Calculated values of defect formation energy and maximum shift of a host atom for 19 point defects in crystals that contain carbon are collected in the table. All calculations used PBEsol and were run in the unnamed plane-wave code.

```
crystal,crystal structure,defect,defect formation energy (eV),max. shift of a host atom (Å)
ScC,rock salt,"H interstitial, cell of 55 atoms",-0.807,0.067
ZrNb3C4,R-3m,"Nb vacancy (site 2 of 2), cell of 31 atoms",5.444,0.064
Si4Ge3SnC2,Cm,"C vacancy (next to 2 Si), cell of 29 atoms",0.600,0.728
SiC,wurtzite,"C vacancy, cell of 47 atoms",4.350,0.065
Zr5Al2C3,R-3m,"Al-on-Zr antisite (site 1 of 3), cell of 30 atoms",3.662,0.055
V2C,CdI2 type,"H interstitial, +2.25% biaxial strain in the (0001) plane, cell of 28 atoms",-0.808,0.056
Hf3TiC4,C2/m,"Hf-on-Ti antisite, cell of 32 atoms",-0.339,0.044
C,diamond,"F interstitial, cell of 55 atoms",12.146,0.513
HfTaNbC3,Imm2,"Hf vacancy, cell of 29 atoms",6.153,0.106
TaNbC2,Pmma,"Nb-on-Ta antisite, cell of 32 atoms",0.096,0.005
Ti3MoSi2C6,C2,"Si vacancy, cell of 35 atoms",3.947,0.354
Zr2SiC,Pmc2_1,"Si interstitial, cell of 33 atoms",1.992,1.847
TiWC2,P-6m2,"Ti interstitial, cell of 33 atoms",2.330,0.144
ZrTa2C3,P-3m1,"H interstitial, cell of 25 atoms",1.389,0.071
Zr5C3N2,R-3m,"N vacancy, cell of 39 atoms",3.292,0.056
TaSi4C5,R3m,"Si-on-C antisite (site 5 of 5), cell of 40 atoms",3.301,0.702
Si2GeSnC2,I-4m2,"H interstitial, cell of 31 atoms",0.022,0.676
Zr3HfCN3,Amm2,"N interstitial, cell of 33 atoms",2.548,0.210
NiCN2,Cmcm,"C-on-N antisite, cell of 32 atoms",1.567,0.055
```

The defect formation energy and the maximum shift of a host atom show no clear relation in this table. The lowest defect formation energy, -0.808 eV, belongs to the H interstitial in V2C, and the highest, 12.146 eV, to the F interstitial in C. The defects carry no charge, and their energies assume exchange of atoms with the pure elements.